Using the unnamed code at the r2SCAN+rVV10 level, I obtained the effective hole mass and formation energy for 19 crystals that contain chlorine, as tabulated below.

```
crystal,hole mass (mₑ),formation energy (eV/atom)
Cs2Pb2I3Cl3 (P-4m2),0.2,-1.55
In2ICl (Amm2),0.3,-0.83
LiBiBr2Cl2 (Cmmm),0.7,-1.40
Cs2TiBr3Cl3 (R3m),1.1,-2.10
PbHCl2 (P2_1/c),1.2,-0.70
ScPbPCl2 (P-6m2),1.3,-0.92
CaMgCl4 (C2/m),1.4,-2.48
Ga2NCl (P-6m2),1.4,-0.41
Rb3W2Cl9 (P6_3/mmc),1.6,-1.64
Ag2ReCl6 (R-3),1.6,-0.83
Sr2SiN2Cl2 (C2/m),2.0,-1.66
Li2ReCl6 (R-3),2.0,-1.45
Cu2ReCl6 (R-3),2.1,-0.79
TiAsCl (P3m1),2.6,-1.13
Ca5Br8Cl2 (P4/n),2.6,-2.55
Rb3Mo2Cl9 (P6_3/mmc),3.0,-1.77
TiGaCl6 (R3),3.8,-1.67
Rb3Cr2Cl9 (P6_3/mmc),4.6,-1.97
H5SeC9ClO (P-1),5.7,-0.11
```

In terms of effective hole mass, H5SeC9ClO (5.7 mₑ) and Cs2Pb2I3Cl3 (0.2 mₑ) mark the two ends of the set. The effective hole mass does not follow the formation energy in any clear way here.

Down the group, the effective hole mass drops at each step: Rb3Cr2Cl9 4.6 mₑ, Rb3Mo2Cl9 3.0 mₑ, Rb3W2Cl9 1.6 mₑ. The mean effective hole mass is 0.9 mₑ for the 3 crystals that contain lead and 2.3 mₑ for those that do not.

Calculations of this type leave open whether each crystal can be made. Several of them are known only on paper.